Table of films that contain tin with ionisation energy, electron affinity and minimum direct gap

The table lists ionisation energy, electron affinity and minimum direct gap for 10 films that contain tin. I calculated all values with PBE in CP2K 2026.2.

| crystal | crystal structure | film | ionisation energy (eV) | electron affinity (eV) | minimum direct gap (eV) |
|---|---|---|---|---|---|
| SiSn(010) | Amm2 | 6.4 Å, H-capped | 4.2 | 3.82 | 0.37 |
| Si2Ge2SnC(010) | Cm | 7.4 Å | 4.4 | 4.14 | 0.39 |
| MgSn2O3(010) | P2_1/m | 6.0 Å | 4.6 | 3.18 | 1.39 |
| Si2Sn(11-20) | P-3m1 | 8.3 Å, H-capped | 4.6 | 3.34 | 1.29 |
| Mg2Zn3SnSe3S3(10-10) | P31m | 6.0 Å | 4.9 | 3.51 | 1.56 |
| Cs2SnI6(111) | Fm-3m | 7.0 Å | 5.8 | 5.16 | 0.63 |
| HfSnS4(110) | Imma | 5.2 Å | 6.1 | 5.12 | 1.07 |
| ZnSnO3(001) | C2/m | 6.0 Å | 7.5 | 5.73 | 1.85 |
| HfSnO4(100) | P-42_1m | 4.8 Å | 7.8 | 5.45 | 2.32 |
| RbTlSnF6(11-20) | P3m1 | 12.4 Å | 7.9 | 3.10 | 4.79 |

The ionisation energy ranges from 4.2 eV for SiSn(010) to 7.9 eV for RbTlSnF6(11-20). Crystals with a higher ionisation energy mostly have a larger minimum direct gap too. Cs2SnI6(111) and MgSn2O3(010) go against this. Cs2SnI6(111) has the higher ionisation energy (5.8 eV against 4.6 eV), yet its minimum direct gap is smaller: 0.63 eV against 1.39 eV. A further case is HfSnS4(110) and Mg2Zn3SnSe3S3(10-10). HfSnS4(110) has a higher ionisation energy than Mg2Zn3SnSe3S3(10-10) (6.1 eV vs. 4.9 eV), while its minimum direct gap is smaller (1.07 eV vs. 1.56 eV). HfSnO4(100) and RbTlSnF6(11-20) have nearly the same ionisation energy, 7.8 eV and 7.9 eV, but clearly different minimum direct gaps: 2.32 eV and 4.79 eV. Averaged over the 3 crystals that contain silicon, the ionisation energy is 4.4 eV. For the others it is 6.4 eV.